**Table of maximum gap near the Fermi level, substitution energy and change in volume per atom for mercury-doped crystals**

This page collects calculated maximum gap near the Fermi level, substitution energy and change in volume per atom for 10 mercury-doped crystals. The calculations were carried out in the unnamed code at the r2SCAN level.

| crystal | crystal structure | defect | max. gap near the Fermi level (eV) | substitution energy (eV) | change in volume (%) |
|---|---|---|---|---|---|
| CdTe | P3_121 | Hg-doped, cell of 24 atoms | 0.414 | 0.7 | 0.074 |
| ZnAg2I4 | Pmn2_1 | Hg-doped, cell of 28 atoms | 2.087 | 1.0 | 1.230 |
| Mg3Zn3SeS5 | P3m1 | Hg-doped, cell of 36 atoms | 1.975 | 1.5 | 1.514 |
| GaAs | wurtzite | Hg-doped, cell of 36 atoms | 0.709 | 1.8 | 1.099 |
| Cu2AgPS4 | I-42m | Hg-doped, cell of 32 atoms | 1.134 | 2.1 | 3.904 |
| TiZnO3 | R-3 | Hg-doped, cell of 40 atoms | 3.244 | 3.3 | 2.366 |
| ScAl2In3N6 | P31m | Hg-doped, cell of 36 atoms | 1.142 | 3.8 | 0.420 |
| Na2Be2O3 | P2_1/c | Hg-doped, cell of 28 atoms | 2.566 | 4.7 | 3.738 |
| LaGaO3 | R-3c | Hg-doped, cell of 30 atoms | 2.922 | 6.9 | 4.808 |
| InBO3 | R-3c | Hg-doped, cell of 40 atoms | 2.326 | 10.1 | 4.372 |

In general, the change in volume per atom is larger where the maximum gap near the Fermi level is larger. This does not hold for every pair. Hg-doped ZnAg2I4 has a larger maximum gap near the Fermi level than Hg-doped Cu2AgPS4 (2.087 eV against 1.134 eV), but a smaller change in volume per atom (1.230 % against 3.904 %). Likewise, Hg-doped TiZnO3 is found to have a larger maximum gap near the Fermi level than Hg-doped InBO3 (3.244 eV and 2.326 eV, respectively), yet a change in volume per atom that is smaller (2.366 % and 4.372 %). The largest maximum gap near the Fermi level in the table is found for Hg-doped TiZnO3 (3.244 eV), the smallest for Hg-doped CdTe (0.414 eV).